The 6 crystals of space group P4/mmm that contain nitrogen in the table were treated with PBEsol in the unnamed code, and their lattice parameter a, c-axis product of resistivity and mean free path and electron–phonon coupling constant are given as calculated. The mean atomic mass is independent of the calculations, being determined by the formula.

| crystal | a (Å) | c-axis product of resistivity and mean free path (×10⁻¹⁶ Ω m²) | mean atomic mass (u) | electron–phonon coupling λ |
|---|---|---|---|---|
| HfTaCN | 3.16 | 6.99 | 96.36 | 0.8 |
| HfNbCN | 3.16 | 7.17 | 74.35 | 0.8 |
| TiTaCN | 3.06 | 6.93 | 63.71 | 0.8 |
| ScHfN2 | 3.17 | 10.64 | 62.87 | 0.4 |
| ZrTiN2 | 3.12 | 6.30 | 41.78 | 0.9 |
| ScZrN2 | 3.19 | 10.86 | 41.05 | 0.4 |

No crystal in the table exceeds ScZrN2 in c-axis product of resistivity and mean free path, at 10.86 ×10⁻¹⁶ Ω m², and none falls below ZrTiN2, at 6.30 ×10⁻¹⁶ Ω m². Crystals with a larger c-axis product of resistivity and mean free path tend to have a larger lattice parameter a as well.

One departure from this trend concerns TiTaCN and ZrTiN2. Although the c-axis product of resistivity and mean free path of TiTaCN is larger (6.93 ×10⁻¹⁶ Ω m² versus 6.30 ×10⁻¹⁶ Ω m²), its lattice parameter a is smaller (3.06 Å versus 3.12 Å). Averaged over the 3 crystals that contain carbon, the c-axis product of resistivity and mean free path is 7.03 ×10⁻¹⁶ Ω m², against 9.27 ×10⁻¹⁶ Ω m² for the rest.